# Computed densities of states near the Fermi level for crystals of space group P-6m2

For 20 crystals of space group P-6m2, the densities of states near the Fermi level were obtained from LDA calculations in SIESTA 5.4.2 and are collected in the following table. The crystal structures had been relaxed beforehand with PBE+D3(BJ). The values of the mean atomic mass follow from the formula of each crystal and are not computed quantities.

\begin{tabular}{lrr}
\hline
crystal & DOS within 0.2 eV of the Fermi level (states/eV per atom) & mean atomic mass (u) \\
\hline
NbBiTe4 & 0.86 & 135 \\
TaBiSe4 & 0.77 & 118 \\
WAsBr & 0.76 & 113 \\
NbVTe4 & 0.75 & 109 \\
WMoP2I2 & 0.58 & 99 \\
NbReSe4 & 0.78 & 99 \\
WPBr & 0.81 & 98 \\
ReMoP2Br2 & 0.63 & 84 \\
WPCl & 0.66 & 83 \\
NbWSe2S2 & 0.48 & 83 \\
ReWS4 & 0.59 & 83 \\
WMoBr2N2 & 0.69 & 78 \\
TiMoSe4 & 0.25 & 77 \\
VWAs2Cl2 & 0.61 & 76 \\
NbMoSe2S2 & 0.48 & 68 \\
TaMoS4 & 0.39 & 68 \\
ZrTaS4 & 0.46 & 67 \\
TiMoSe2S2 & 0.23 & 61 \\
NbNiS4 & 0.54 & 47 \\
NbFeS4 & 0.69 & 46 \\
\hline
\end{tabular}

The density of states near the Fermi level ranges from 0.23 states/eV per atom for TiMoSe2S2 to 0.86 states/eV per atom for NbBiTe4. On the whole, crystals with a higher mean atomic mass are found to have a higher density of states near the Fermi level. Contrary to this tendency, NbWSe2S2 has a higher mean atomic mass than NbFeS4 (83 u against 46 u), while its density of states near the Fermi level is lower (0.48 states/eV per atom against 0.69 states/eV per atom). Likewise, WMoP2I2 has a higher mean atomic mass than WMoBr2N2 (99 u and 78 u, respectively), yet the density of states near the Fermi level of WMoP2I2 is lower (0.58 states/eV per atom compared with 0.69 states/eV per atom). A similar mean atomic mass does not imply a similar density of states near the Fermi level, as shown by WMoBr2N2 (78 u, 0.69 states/eV per atom) and TiMoSe4 (77 u, 0.25 states/eV per atom). Averaged over the 7 crystals that contain molybdenum, the density of states near the Fermi level is 0.46 states/eV per atom. For the rest of the table, the average is 0.67 states/eV per atom.

These calculations do not reveal whether each of the crystals can be produced. Several of them have so far been described only on paper.